**Films with (10-10) faces: work function and density of states near the Fermi level**

So what's in the table: 11 films with (10-10) faces, with work function and density of states near the Fermi level for each, worked out using PBEsol in VASP.

```
crystal          crystal structure                     film  work function (eV)  DOS within 0.2 eV of the Fermi level (states/eV per atom)
TiN(10-10)               NiAs type                    5.0 Å               3.365                                                       0.39
Hf(10-10)                        –  11 Å, Hf at the surface               3.982                                                       1.26
Ti4GaTl(10-10)                   –   8 Å, Tl at the surface               4.140                                                       1.33
Ta2V3Si(10-10)            P6_3/mmc                   12.7 Å               4.388                                                       1.05
Cu2Ag(10-10)                 P-3m1                    4.7 Å               4.605                                                       0.39
ZnCoTe2(10-10)               P-3m1                   10.9 Å               4.706                                                       0.52
NiAs(10-10)              NiAs type                   15.6 Å               4.920                                                       0.58
PtTeSe(10-10)                P-3m1                    6.8 Å               4.981                                                       0.18
Pt2Ge(10-10)                 P-62m                    5.9 Å               5.134                                                       0.42
Pt2Te3Se(10-10)                  –  14 Å, Se at the surface               5.237                                                       0.41
Pd(10-10)                      hcp                    9.4 Å               5.305                                                       1.66
```

Between work function and density of states near the Fermi level there's no clear relation in this table. Of the crystals listed, 3 contain platinum. Their work function averages 5.117 eV, against 4.426 eV for the remaining ones. Of all the crystals listed, Pd(10-10) comes out with the largest work function, 5.305 eV, while TiN(10-10) has the smallest, 3.365 eV. The work function of Pt2Te3Se(10-10) is 5.237 eV, that of Pd(10-10) is 5.305 eV, so hardly any difference. Their density of states near the Fermi level, though, is 0.41 states/eV per atom versus 1.66 states/eV per atom.